Substitution energy and distance to the site's neighbours of point defects in crystals that contain selenium

For 15 point defects in crystals that contain selenium the calculated substitution energy and distance to the site's neighbours are given below. The calculations used rev-vdW-DF2 and were run in VASP 6.6.1.

| crystal | crystal structure | defect | substitution energy (eV) | mean distance to neighbours (Å) |
|---|---|---|---|---|
| SnSe2 | CdI2 type | Bi-doped, cell of 27 atoms | 1.3 | 3.074 |
| Mo4Te5Se3 | Pm | Br-doped, cell of 24 atoms | 0.8 | 2.638 |
| PtSeS | P3m1 | P-doped, cell of 36 atoms | 0.2 | 2.383 |
| WTeSe | P-6m2 | As-doped, cell of 24 atoms | 1.2 | 2.559 |
| SnSeS | P3m1 | Al-doped, cell of 24 atoms | −0.8 | 2.501 |
| GeSn2Se6 | P-3m1 | Nb-doped, cell of 36 atoms | −1.1 | 2.623 |
| TiPbSe2S2 | P3m1 | Sb-doped, cell of 24 atoms | −0.7 | 2.628 |
| AlSe | P-6m2 | P-doped, cell of 32 atoms | 1.5 | 2.332 |
| WMo2Se2S4 | P3m1 | As-doped, cell of 36 atoms | 1.4 | 2.549 |
| TaWSe4 | P-6m2 | I-doped, cell of 24 atoms | 0.0 | 2.834 |
| WMoTeSe3 | P3m1 | Ta-doped, cell of 24 atoms | −0.6 | 2.663 |
| GeSe2 | CdI2 type | Al-doped, cell of 27 atoms | −1.3 | 2.568 |
| TaWTe2Se2 | P3m1 | Bi-doped, +2% biaxial strain in the (0001) plane, cell of 24 atoms | 2.2 | 2.930 |
| Ge2Sb4Te7Se | Pm | Br-doped, cell of 28 atoms | −0.2 | 3.052 |
| PtSnSe2S2 | P3m1 | P-doped, cell of 24 atoms | 1.5 | 2.597 |

Across these crystals, the distance to the site's neighbours does not follow the substitution energy in any obvious way. The defects are neutral, and their energies are for atoms exchanged with the pure elements.